Work function and density of states near the Fermi level of films that contain antimony

The table lists the work function and density of states near the Fermi level of 13 films that contain antimony. We calculate all values with WC in SIESTA. The crystal structures come from an earlier relaxation with PBEsol.

```
crystal,crystal structure,film,work function (eV),DOS within 0.2 eV of the Fermi level (states/eV per atom)
RbNaSbCl6(111),–,"12 Å, Na at the surface",5.742,0.37
RbKSbCl6(111),–,"12 Å, K at the surface",5.263,0.37
Rb2SbCl6(111),–,"12 Å, Rb at the surface",5.081,0.37
CsRbSbCl6(111),–,"12 Å, Cs at the surface",4.891,0.38
GaPt2Sb(100),Pmn2_1,7.6 Å,4.571,0.39
Sn3Pb2Sb5(100),–,"15 Å, Pb at the surface",3.972,0.44
CrSb(10-10),NiAs type,10.3 Å,4.775,0.45
GeSb2Te4(10-11),R-3m,3.7 Å,4.859,0.49
CaPd2SbAs(100),–,"9 Å, Sb at the surface",4.111,0.50
CuAuSb(010),Pmm2,6.3 Å,4.602,0.54
LaSb2(110),Cmce,8.9 Å,3.259,0.58
NbSb2(010),C2/m,3.6 Å,4.501,0.70
NiSbSe(001),P2_13,6.0 Å,4.579,0.74
```

Crystals with a larger work function tend to have a lower density of states near the Fermi level. CuAuSb(010) does not follow this trend. Its work function is larger than that of Sn3Pb2Sb5(100) (4.602 eV against 3.972 eV), but its density of states near the Fermi level is higher (0.54 states/eV per atom against 0.44 states/eV per atom). With a work function of 4.571 eV for GaPt2Sb(100) and 4.501 eV for NbSb2(010), the two crystals are almost equal in this respect, yet the density of states near the Fermi level is 0.39 states/eV per atom for GaPt2Sb(100) and 0.70 states/eV per atom for NbSb2(010).